## Calculated shear modulus and minimum optical phonon frequency of crystals of space group Immm

The following table gives shear modulus and minimum optical phonon frequency for 9 crystals of space group Immm. The values were obtained with PET-OMAD-S, as implemented in UPET 0.3.1. The column with the mean atomic mass follows from the formula alone.

| crystal | shear modulus (GPa) | mean atomic mass (u) | min. optical phonon at Γ (cm⁻¹) |
|---|---|---|---|
| Ta2AlGe | 62.28 | 115.4 | -75 |
| Ca2CdPd2 | 25.39 | 81.1 | 68 |
| Hf2TiC3 | 160.05 | 73.5 | 149 |
| Ca2MgPd2 | 25.89 | 63.5 | 91 |
| Lu2Sc3N5 | 156.46 | 55.5 | 119 |
| YGa2N3 | 81.41 | 45.1 | -217 |
| TiNb2C3 | 151.81 | 45.0 | 175 |
| Sc3In2N5 | 113.59 | 43.5 | 111 |
| MoB4 | 224.08 | 27.8 | 389 |

The shear modulus and the minimum optical phonon frequency tend to rise together: a higher shear modulus usually comes with a higher minimum optical phonon frequency. The tendency fails for YGa2N3 and Ca2CdPd2. Although YGa2N3 has the higher shear modulus, 81.41 GPa against 25.39 GPa, its minimum optical phonon frequency of -217 cm⁻¹ is lower than the 68 cm⁻¹ of Ca2CdPd2. In this set, YGa2N3 has the lowest minimum optical phonon frequency, -217 cm⁻¹, and MoB4 the highest, 389 cm⁻¹. A negative frequency in this table stands for an imaginary phonon mode, which shows that the structure as listed is not stable.